**Density of states near the Fermi level and work function of films with (001) faces**

Calculations with PBEsol, run in VASP, supplied the density of states near the Fermi level and work function of the 13 films with (001) faces collected in the table below.

| crystal | crystal structure | film | DOS within 0.2 eV of the Fermi level (states/eV per atom) | work function (eV) |
|---|---|---|---|---|
| CoPt(001) | P2/m | 19.4 Å | 1.14 | 5.4 |
| Ti2FeS4(001) | C2/m | 10.1 Å | 0.53 | 5.0 |
| GaMo4S8(001) | F-43m | 14.5 Å | 0.53 | 5.0 |
| NbS2(001) | rutile | 4.9 Å | 0.49 | 4.9 |
| IrSi(001) | Pnma | 9.4 Å | 0.53 | 4.8 |
| Co(001) | fcc | 12.2 Å | 1.17 | 4.8 |
| Al2GaAs3(001) | Immm | 16.8 Å | 0.50 | 4.7 |
| CoNi3Si4(001) | – | 11 Å, Co at the surface | 0.36 | 4.5 |
| W(001) | – | 8 Å, W at the surface | 0.82 | 4.4 |
| Ni3Ag2Sn2(001) | C2/m | 14.9 Å | 0.65 | 4.3 |
| Hf3C2N(001) | Immm | 14.6 Å | 0.35 | 3.9 |
| Y(001) | fcc | 7.5 Å | 2.43 | 2.9 |
| ZrN(001) | rock salt | 13.7 Å | 0.30 | 2.4 |

Of all the crystals listed, CoPt(001) has the largest work function, namely 5.4 eV, and ZrN(001) the smallest, namely 2.4 eV. No consistent relation between the density of states near the Fermi level and the work function emerges from these values. Averaged over the 3 crystals that contain sulfur, the work function comes to 5.0 eV. The remaining crystals average 4.2 eV.